### Calculated shear modulus and mean nearest-neighbour distance of crystals that contain scandium

This table holds calculated shear modulus and mean nearest-neighbour distance for 11 crystals that contain scandium. The method is SevenNet-l3i5, the program SevenNet 0.13.0.

\begin{tabular}{lrrr}
\hline
crystal & structure & shear modulus (GPa) & mean nearest-neighbour distance (Å) \\
\hline
ScFeCo & Imma & 34.22 & 2.539 \\
Sc4Se3O3 & R32 & 25.96 & 2.312 \\
Sc4InN5 & Immm & 115.95 & 2.257 \\
YSc2In2N5 & Cmcm & 93.93 & 2.296 \\
ScIn2Cu3O6 & C2/m & 35.89 & 1.929 \\
YSc2N3 & P2/m & 121.45 & 2.303 \\
YSc4GaN6 & C2 & 113.88 & 2.220 \\
ScNbSiGe & Pmc2\_1 & 57.92 & 2.577 \\
Sc2TaNbO8 & P1 & 57.96 & 1.989 \\
Sc3In2N5 & I4/mmm & 108.02 & 2.264 \\
YScTi2O7 & C2 & 40.50 & 1.904 \\
\hline
\end{tabular}

Of all entries, YSc2N3 has the highest shear modulus (121.45 GPa) and Sc4Se3O3 the lowest (25.96 GPa). Here the mean nearest-neighbour distance says little about the shear modulus.